### Calculated band gaps for a set of crystals of four elements

The table lists band gaps for 6 crystals of four elements, calculated at the PBEsol+D3(BJ)+SOC level with GPAW 26.7.0. All crystal structures had been relaxed with r2SCAN prior to these calculations. Mean atomic masses derive from the chemical formulas, not from the calculations.

| crystal | structure | band gap (eV) | mean atomic mass (u) |
|---|---|---|---|
| Na4SrCS | P-6m2 | 0.0 | 32 |
| Al5GaAs2P4 | Cm | 1.5 | 40 |
| Cs2Ca2AsP | P4mm | 1.5 | 75 |
| SrAg4CS | P-6m2 | 0.0 | 80 |
| ZnCd5Se5S | Cm | 0.4 | 88 |
| Cs2Ca2SbAs | P4mm | 1.3 | 90 |

Crystals that contain sulfur (3 in total) average 0.1 eV in band gap, the others 1.4 eV. Here the band gap does not follow the mean atomic mass in any evident way.